For 11 crystals of space group I-4m2, lattice parameter a, Young's modulus, elastic constant C12 and elastic constant C44 were computed at the Stillinger-Weber level with LAMMPS, as listed below.

| crystal | a (Å) | Young's modulus (GPa) | C12 (GPa) | C44 (GPa) |
|---|---|---|---|---|
| Cd4HgS5 | 4.128 | 94.15 | 29.46 | 42 |
| Zn5TeSe2S2 | 4.018 | 81.64 | 55.37 | 31 |
| ZnCd4TeS4 | 4.139 | 78.15 | 34.24 | 31 |
| CdHg2S3 | 4.135 | 76.85 | 38.18 | 34 |
| Zn5Se2S3 | 3.905 | 74.87 | 53.89 | 30 |
| Cd2HgSe2S | 4.223 | 74.47 | 28.97 | 33 |
| ZnHg2S3 | 4.033 | 59.30 | 49.88 | 20 |
| Zn4HgS5 | 3.893 | 56.88 | 55.28 | 22 |
| Zn2HgTe2Se | 4.240 | 55.18 | 39.38 | 28 |
| Cd2HgTe2Se | 4.457 | 53.46 | 26.81 | 24 |
| Hg3Te2S | 4.408 | 43.71 | 33.69 | 20 |

Crystals with a higher elastic constant C44 mostly have a higher Young's modulus as well. Compare Cd2HgTe2Se with ZnHg2S3: elastic constant C44 24 GPa and 20 GPa, Young's modulus 53.46 GPa and 59.30 GPa. Here the higher elastic constant C44 comes with the lower Young's modulus. For the remaining entries the mean elastic constant C44 is 25 GPa, against 33 GPa for the 5 that contain cadmium.